### Crystals of space group P3m1 that contain arsenic: calculated density, band gap and lattice parameter a

For each of the 13 crystals of space group P3m1 that contain arsenic below, the density, band gap and lattice parameter a were calculated with MS2, using GPAW.

| crystal | density (g/cm³) | band gap (eV) | a (Å) |
|---|---|---|---|
| AlIn3SbAs3 | 5.275 | 0.000 | 4.29 |
| In3As2P | 5.329 | 0.287 | 4.26 |
| Ga2SbAs | 5.425 | 0.000 | 4.16 |
| LaAlAsP | 3.990 | 0.506 | 4.16 |
| Ga6SbAs5 | 5.298 | 0.000 | 4.06 |
| Al2GaAs3 | 4.199 | 1.568 | 4.02 |
| Ga2InAsP2 | 4.698 | 0.611 | 4.01 |
| Ga3As2P | 4.860 | 1.210 | 3.97 |
| Al3As2P | 3.276 | 1.739 | 3.97 |
| Ga2AsP | 4.669 | 1.256 | 3.94 |
| Ga3AsP2 | 4.467 | 1.628 | 3.93 |
| Al3AsP2 | 2.829 | 1.715 | 3.92 |
| AlB2AsP2 | 3.404 | 0.936 | 3.46 |

Where the lattice parameter a is larger, the band gap is usually smaller, although the relation is not strict. The tendency does not hold for Al3As2P and AlB2AsP2. Although Al3As2P has a larger lattice parameter a (3.97 Å, against 3.46 Å for AlB2AsP2), its band gap of 1.739 eV is larger than the 0.936 eV of AlB2AsP2. Of the crystals listed, AlIn3SbAs3 has the largest lattice parameter a (4.29 Å) and AlB2AsP2 the smallest (3.46 Å). Splitting the table, the 3 crystals that contain indium give a mean lattice parameter a of 4.19 Å, while the others give 3.96 Å.